For 12 crystals that contain arsenic, the table gives the formation energy, minimum direct gap and mean nearest-neighbour distance as calculated with PBE in VASP.

| crystal | formation energy (eV/atom) | minimum direct gap (eV) | mean nearest-neighbour distance (Å) |
|---|---|---|---|
| LaAsO4 (Cmc2_1) | -2.21 | 2.52 | 1.910 |
| Nb2PbAs2O9 (I4/mmm) | -1.78 | 1.38 | 2.036 |
| TaPb2AsO6 (Fm-3m) | -1.62 | 1.14 | 2.195 |
| AlGa3As2P2 (P3m1) | -0.40 | 0.78 | 2.414 |
| AlGa3As2P2 (R3m) | -0.41 | 0.95 | 2.415 |
| GaCuAsCl (I2_12_12_1) | -0.27 | 0.34 | 2.419 |
| GaInAsP (Pmn2_1) | -0.29 | 0.27 | 2.456 |
| Li6AsP (P-6m2) | -0.72 | 2.04 | 2.496 |
| GaIn2AsP2 (P3m1) | -0.27 | 0.21 | 2.499 |
| Al2InAs3 (Imm2) | -0.40 | 0.89 | 2.507 |
| KHfAsCl2 (P-6m2) | -1.34 | 1.02 | 2.679 |
| CeAg2As2 (P-3m1) | -0.60 | 0.46 | 2.745 |

The minimum direct gap ranges from 0.21 eV for GaIn2AsP2 to 2.52 eV for LaAsO4. As a tendency, the minimum direct gap is smaller in those crystals whose formation energy is higher. The tendency does not hold for Li6AsP and TaPb2AsO6. Although Li6AsP has a higher formation energy (-0.72 eV/atom, compared with -1.62 eV/atom), its minimum direct gap is larger: 2.04 eV against 1.14 eV.